Scope: 12 crystals of space group P-3m1 that contain copper. Quantities: elastic constant C11 and elastic constant C44. Method: EAM, run in LAMMPS 22 Jul 2025. The column for mean atomic mass follows directly from each formula and involves no calculation of the crystal.

| crystal | C11 (GPa) | mean atomic mass (u) | C44 (GPa) |
|---|---|---|---|
| Co2NiCu3 | 258.42 | 61.2 | 50.79 |
| CoCuPd | 238.17 | 76.3 | 41.38 |
| Fe8Ni3Cu | 234.09 | 57.2 | 35.87 |
| CoCu | 233.23 | 61.2 | 46.13 |
| CoCu5 | 230.80 | 62.8 | 43.51 |
| Cu5Pt | 210.25 | 85.5 | 37.61 |
| AlCu2Pt | 166.39 | 87.3 | 18.82 |
| Cu9Au2Pt | 163.04 | 96.7 | 27.16 |
| Al3Cu | 147.76 | 36.1 | 24.25 |
| NiCu2Ag | 147.60 | 73.4 | 26.79 |
| Ta3Cu2 | 125.05 | 134.0 | 3.77 |
| Al2CuPt | 53.96 | 78.1 | 39.74 |

Most crystals with a higher elastic constant C44 also show a higher elastic constant C11. Al2CuPt departs from the tendency relative to AlCu2Pt: a higher elastic constant C44 (39.74 GPa against 18.82 GPa) with a lower elastic constant C11 (53.96 GPa against 166.39 GPa).

For the 4 crystals that contain cobalt, the mean elastic constant C44 is 45.45 GPa, compared with 26.75 GPa for the others. The elastic constant C44 ranges from 3.77 GPa for Ta3Cu2 to 50.79 GPa for Co2NiCu3.